For 11 selenium-doped crystals that contain tellurium, the following table gives the gap between filled and empty levels and substitution energy as calculated with r2SCAN in GPAW.

```
crystal     crystal structure                      defect  gap between filled and empty levels (eV)  substitution energy (eV)
Sn2TeS                   R-3m  Se-doped, cell of 28 atoms                                     0.000                    -0.026
NbAu3Te4                P-43m  Se-doped, cell of 32 atoms                                     1.153                    -0.163
TiRuTe           half-Heusler  Se-doped, cell of 24 atoms                                     1.004                     0.243
PbTe                rock salt  Se-doped, cell of 32 atoms                                     0.825                    -0.206
Pb3TeS2                 P-3m1  Se-doped, cell of 24 atoms                                     0.497                    -0.358
ZnTe              zinc blende  Se-doped, cell of 32 atoms                                     1.748                    -0.427
MgZn5Te3S3               P3m1  Se-doped, cell of 36 atoms                                     0.969                     0.081
Cd5Te4S                   R3m  Se-doped, cell of 30 atoms                                     0.707                    -0.382
GeSnTeS                   R3m  Se-doped, cell of 28 atoms                                     0.579                    -0.287
Rb2Te            antifluorite  Se-doped, cell of 24 atoms                                     2.244                    -0.094
Cu3TeS3Cl                 R3m  Se-doped, cell of 32 atoms                                     0.000                     1.722
```

In this table, the gap between filled and empty levels and the substitution energy show no clear relation to each other. If we split the table, the 6 crystals that contain sulfur come to a mean gap between filled and empty levels of 0.459 eV, against 1.395 eV for all others.

These are neutral defects. The energies listed are for atoms exchanged with the pure elements.